Calculated longitudinal speed of sound and transverse speed of sound of crystals of 5 elements

The table lists the longitudinal speed of sound and transverse speed of sound of 11 crystals of 5 elements, calculated with Stillinger-Weber in LAMMPS. Unlike the other columns, the mean atomic mass is obtained directly from the formula and not from the calculations.

| crystal | structure | longitudinal speed of sound (km/s) | transverse speed of sound (km/s) | mean atomic mass (u) |
|---|---|---|---|---|
| ZnCdHg3Te4Se | Cm | 3.096 | 1.55 | 136.89 |
| Cd5Hg3Te6SeS | P1 | 3.280 | 1.72 | 127.53 |
| ZnCdHg2SeS3 | Pmm2 | 3.840 | 1.92 | 94.27 |
| ZnCd4HgTe3Se3 | Cm | 3.639 | 1.95 | 111.28 |
| Zn2Cd2Te2SeS | Pmm2 | 4.200 | 2.23 | 90.23 |
| ZnCd3TeSe2S | Pm | 4.200 | 2.34 | 90.03 |
| Zn3CdTe2SeS | P3m1 | 4.605 | 2.38 | 84.35 |
| Zn4CdTe2Se2S | Cm | 4.644 | 2.45 | 81.91 |
| Zn8Cd2Te3Se4S3 | Pm | 4.679 | 2.46 | 77.14 |
| Zn4Cd6Te3SeS6 | P1 | 4.566 | 2.47 | 79.51 |
| Zn2Cd2TeSeS2 | P-42_1m | 4.604 | 2.52 | 78.28 |

Of the crystals listed, Zn2Cd2TeSeS2 has the highest transverse speed of sound (2.52 km/s) and ZnCdHg3Te4Se the lowest (1.55 km/s). A higher mean atomic mass tends to accompany a lower transverse speed of sound, though not in every case. Although ZnCd4HgTe3Se3 has a higher mean atomic mass than ZnCdHg2SeS3 (111.28 u and 94.27 u), its transverse speed of sound of 1.95 km/s is higher than the 1.92 km/s of ZnCdHg2SeS3. Among the crystals, the 4 that contain mercury average 1.78 km/s in transverse speed of sound, against 2.41 km/s for the remainder.